### Computed values of ionisation energy and band gap for films that contain tantalum

The table lists the ionisation energy and band gap of 8 films that contain tantalum, as calculated with r2SCAN in VASP 6.6.1. The geometries used here come from a relaxation carried out beforehand with PBE.

| crystal | crystal structure | film | ionisation energy (eV) | band gap (eV) |
|---|---|---|---|---|
| TaNO(010) | P2_1/c | 10.1 Å | 3.261 | 0.909 |
| TaPO(010) | P2_1/c | 5.7 Å | 4.962 | 0.245 |
| TaNbAsP(010) | Imm2 | 3.4 Å | 4.988 | 0.180 |
| Ba2YTaO6(110) | Fm-3m | 9.0 Å | 5.492 | 2.712 |
| TaNbO5(010) | Cm | 5.8 Å | 6.535 | 2.832 |
| Ta2O5(110) | Cmmm | 14.9 Å | 6.774 | 2.715 |
| TaAlO4(001) | C2/m | 12.4 Å | 7.161 | 4.324 |
| LiTaO3(11-20) | R3c | 7.8 Å | 7.329 | 3.451 |

In most cases, the crystals with a higher ionisation energy are also those with a larger band gap. One exception concerns TaNbAsP(010) and TaNO(010). The ionisation energy is higher for TaNbAsP(010) (4.988 eV) than for TaNO(010) (3.261 eV), while the band gap of TaNbAsP(010), at 0.180 eV, is smaller than that of TaNO(010), at 0.909 eV. Of all crystals listed, LiTaO3(11-20) has the highest ionisation energy (7.329 eV), while TaNO(010) has the lowest (3.261 eV).